The calculations cover 8 films that contain indium. They were run with PBEsol in VASP. The table collects the resulting ionisation energy, band gap and surface energy.

| crystal | crystal structure | film | ionisation energy (eV) | band gap (eV) | surface energy (J/m²) |
|---|---|---|---|---|---|
| CaIn2P2(11-20) | P6_3/mmc | 8.0 Å | 4.0 | 0.33 | 0.86 |
| InAs(110) | zinc blende | 10.9 Å | 4.9 | 0.63 | 0.55 |
| Al5InN6(010) | C2/m | 13.3 Å | 4.4 | 0.39 | 3.39 |
| Y2ScInN4(11-20) | R-3m | 8.4 Å | 3.4 | 0.58 | 2.27 |
| In2AsP(11-20) | P3m1 | 4.2 Å | 5.4 | 1.83 | 0.47 |
| In3AsPN(100) | Imm2 | 4.0 Å | 4.7 | 0.37 | 0.52 |
| In3SbP2(11-20) | P3m1 | 6.5 Å | 5.0 | 0.42 | 0.55 |
| In3Sb2P(11-20) | P3m1 | 4.5 Å | 5.0 | 1.28 | 0.38 |

Look at the surface energy and the ionisation energy side by side. Where the surface energy is higher, the ionisation energy is mostly lower. In3SbP2(11-20) and In3AsPN(100) do not fit the tendency. In3SbP2(11-20) has a higher surface energy (0.55 J/m², against 0.52 J/m² for In3AsPN(100)). Its ionisation energy is higher all the same (5.0 eV, against 4.7 eV).